### Crystals that contain tantalum, mean nearest-neighbour distance and formation energy

Table of mean nearest-neighbour distance and formation energy for 10 crystals that contain tantalum. The calculations were done in the unnamed plane-wave code with PBEsol. The mean atomic mass doesn't depend on the calculations at all. It follows from the formula.

```
crystal     structure  mean nearest-neighbour distance (Å)  mean atomic mass (u)  formation energy (eV/atom)
TaMo2            Fmmm                                2.702                124.28                      -0.088
Ta4CoRu        P4/mmm                                2.576                147.30                       0.280
TaWMoAs3        P-6m2                                2.551                114.25                      -0.266
TiTaSi2        Pmc2_1                                2.475                 71.25                      -0.687
TaAl2Co3           Cm                                2.437                 68.62                      -0.244
HfTa2Nb2C5        P-1                                2.217                 78.63                      -0.743
TaNbCN          I-4m2                                2.194                 74.97                      -0.902
ZrTa2Nb2N5     I4/mmm                                2.186                 70.90                      -1.269
La3Ta2N3O4      I-4m2                                2.161                 73.72                      -2.399
TaIrO4         Pmn2_1                                1.966                 72.86                      -1.820
```

In most cases the crystal with the larger mean nearest-neighbour distance also has the higher formation energy. Compare TaMo2 with Ta4CoRu: mean nearest-neighbour distance is 2.702 Å and 2.576 Å, formation energy is -0.088 eV/atom and 0.280 eV/atom. So TaMo2 has the larger mean nearest-neighbour distance but the lower formation energy. Of all crystals in the table, TaMo2 has the largest mean nearest-neighbour distance (2.702 Å) and TaIrO4 the smallest mean nearest-neighbour distance (1.966 Å).